### Maximum gap near the Fermi level, distance to the site's neighbours and change in volume per atom across a set of chlorine-doped crystals

We calculated the maximum gap near the Fermi level, distance to the site's neighbours and change in volume per atom of 9 chlorine-doped crystals with PBEsol, running the calculations in VASP 6.6.1. The table gathers the results.

```
crystal,crystal structure,defect,max. gap near the Fermi level (eV),mean distance to neighbours (Å),change in volume (%)
Mg2ZnCdS4,Pm,"Cl-doped, cell of 32 atoms",1.75,2.824,1.9
CdSe,zinc blende,"Cl-doped, cell of 32 atoms",0.45,2.786,1.2
Cd2HgS3,I-4m2,"Cl-doped, cell of 30 atoms",0.41,2.761,2.0
CsAg2Br3,Cmcm,"Cl-doped, cell of 24 atoms",2.12,2.709,-0.6
Ba2ScTaO6,Pmm2,"Cl-doped, cell of 40 atoms",1.49,2.458,2.8
Ba3Zr2O7,I4/mmm,"Cl-doped, cell of 24 atoms",2.86,2.436,5.0
HfTi3O8,C222,"Cl-doped, cell of 36 atoms",2.41,2.429,2.1
Mg4ZnO5,Immm,"Cl-doped, cell of 50 atoms",3.01,2.377,4.2
SiGeN2O,Cm,"Cl-doped, cell of 30 atoms",3.29,2.248,4.8
```

Scanning the distance to the site's neighbours column, you will find the largest value for Cl-doped Mg2ZnCdS4, at 2.824 Å, and the smallest for Cl-doped SiGeN2O, at 2.248 Å. A crystal with a larger distance to the site's neighbours will, more often than not, have a smaller maximum gap near the Fermi level.

Cl-doped Mg2ZnCdS4 and Cl-doped Cd2HgS3 run against this tendency. Cl-doped Mg2ZnCdS4 has the larger distance to the site's neighbours of the two (2.824 Å and 2.761 Å), while its maximum gap near the Fermi level is larger (1.75 eV and 0.41 eV). A close match in distance to the site's neighbours does not mean a close match in maximum gap near the Fermi level. With 2.458 Å and 2.436 Å, Cl-doped Ba2ScTaO6 and Cl-doped Ba3Zr2O7 are nearly equal in distance to the site's neighbours, yet their maximum gap near the Fermi level is 1.49 eV and 2.86 eV. Group the crystals by whether they contain oxygen. The 5 that do have a mean distance to the site's neighbours of 2.390 Å, the others one of 2.770 Å.